Listed here are 7 crystals that contain molybdenum with their longitudinal speed of sound, elastic constant C44, mean nearest-neighbour distance and Fermi velocity, calculated with PBE in Quantum ESPRESSO 7.5.

| crystal | structure | longitudinal speed of sound (km/s) | C44 (GPa) | mean nearest-neighbour distance (Å) | mean Fermi velocity (×10⁵ m/s) |
|---|---|---|---|---|---|
| AgMo3 | Cu3Au type | 5.718 | 146 | 2.83 | 6.135 |
| MoC | rock salt | 7.997 | 121 | 2.18 | 5.816 |
| Ta2OsMo | Heusler | 5.213 | 114 | 2.77 | 5.227 |
| FeMo | CsCl type | 5.633 | 99 | 2.61 | 3.852 |
| AgMo3 | P4/mmm | 5.068 | 93 | 2.74 | 3.247 |
| MoSb | CsCl type | 5.294 | 83 | 2.88 | 4.721 |
| TiMo2 | I4/mmm | 6.080 | 67 | 2.70 | 4.730 |

At 146 GPa, the elastic constant C44 of AgMo3 (Cu3Au type) is the highest in the set. The elastic constant C44 of TiMo2 is the lowest, at 67 GPa. Crystals with a higher Fermi velocity mostly have a higher elastic constant C44 as well. The tendency does not hold for TiMo2 and FeMo. Although the Fermi velocity of TiMo2 is higher (4.730 ×10⁵ m/s against 3.852 ×10⁵ m/s), its elastic constant C44 is lower (67 GPa against 99 GPa).